Collected below are the minimum optical phonon frequency, volume per atom and formation energy of 8 crystals of space group Pa-3, obtained from PBEsol calculations carried out with the unnamed plane-wave code.

```
crystal  min. optical phonon at Γ (cm⁻¹)  volume per atom (Å³)  formation energy (eV/atom)
GeN2                                 217                 8.566                        0.07
MgH2                                 135                 9.113                       −0.19
PtBi2                                 41                25.314                       −0.24
RuSe2                                135                17.263                       −0.49
PtSb2                                 74                22.487                       −0.49
PtAs2                                101                17.824                       −0.55
PtP2                                 126                15.393                       −0.79
IrO2                                 188                 9.581                       −0.81
```

At the upper end of the formation energy values stands GeN2 with 0.07 eV/atom. The lower end is held by IrO2, with −0.81 eV/atom. No clear relation between volume per atom and formation energy emerges from this table. Along PtP2 −0.79 eV/atom, PtAs2 −0.55 eV/atom, PtSb2 −0.49 eV/atom, PtBi2 −0.24 eV/atom, where only one element changes as one goes down its group, the formation energy grows from each member to the next.